### Results for crystals of space group C2/m that contain phosphorus: density of states near the Fermi level, lattice parameter c and lattice parameter b

The table lists 6 crystals of space group C2/m that contain phosphorus with their density of states near the Fermi level, lattice parameter c and lattice parameter b. All values were calculated with PBEsol in SIESTA 5.4.2.

```
crystal,DOS within 0.2 eV of the Fermi level (states/eV per atom),c (Å),b (Å)
Au4PBrO4,0.5,8.5698,3.54
MoP2,0.2,7.4542,3.13
Au4PIO4,0.5,8.4826,3.62
BiP6,0.4,8.5104,3.48
Sr2LaTaP4,0.2,6.9894,3.95
WP2,0.3,7.4566,3.15
```

The density of states near the Fermi level and the lattice parameter c tend to rise together. Where the density of states near the Fermi level is higher, the lattice parameter c is mostly larger too. Not every pair follows this. Au4PIO4 has a density of states near the Fermi level of 0.5 states/eV per atom, and BiP6 one of 0.4 states/eV per atom. The lattice parameter c of Au4PIO4 is smaller, however, at 8.4826 Å compared with 8.5104 Å. Such calculations do not settle whether these crystals can all be made. Some have only been described on paper.